Silicon vacancies: outward shift of the neighbours, defect formation energy and maximum shift of a host atom

Calculations with SevenNet-l3i5, carried out in SevenNet, provide the outward shift of the neighbours, defect formation energy and maximum shift of a host atom of the 11 silicon vacancies listed in the table below.

\begin{tabular}{lrrrrr}
\hline
crystal & crystal structure & defect & mean outward shift of neighbours (Å) & defect formation energy (eV) & max. shift of a host atom (Å) \\
\hline
Ge2SiN4 & Cc & Si vacancy, cell of 27 atoms & 0.17 & 10.246 & 0.24 \\
Si5Ge3 & P3m1 & Si vacancy (site 5 of 5), cell of 31 atoms & -0.58 & 1.847 & 2.08 \\
CoSi2 & fluorite & Si vacancy, cell of 47 atoms & -0.50 & 1.858 & 0.50 \\
CaSi2 & R-3m & Si vacancy (site 1 of 2), cell of 23 atoms & -0.39 & -0.045 & 0.42 \\
SiGe & Cm & Si vacancy (site 4 of 5), cell of 29 atoms & -0.56 & 1.905 & 2.07 \\
MoSi2 & I4/mmm & Si vacancy, cell of 26 atoms & -0.02 & 1.240 & 0.18 \\
Si2GeN4 & P2\_1/m & Si vacancy (site 1 of 2), cell of 27 atoms & 0.17 & 11.014 & 0.25 \\
NiSi2 & fluorite & Si vacancy, cell of 23 atoms & 0.04 & -0.138 & 0.04 \\
Si3Ge7 & R3m & Si vacancy (site 2 of 3), cell of 29 atoms & -0.29 & 2.066 & 0.51 \\
Si4Sn & Cm & Si vacancy (site 5 of 8), cell of 29 atoms & -0.21 & 2.820 & 0.48 \\
Si7C & Amm2 & Si vacancy (site 2 of 5), cell of 31 atoms & -0.31 & 1.109 & 0.55 \\
\hline
\end{tabular}

In most cases, a larger outward shift of the neighbours is accompanied by a smaller maximum shift of a host atom. Compared with the Si vacancy in MoSi2, the Si vacancy in Si2GeN4 has the larger outward shift of the neighbours (0.17 Å against -0.02 Å) and nevertheless the larger maximum shift of a host atom (0.25 Å against 0.18 Å), contrary to the tendency.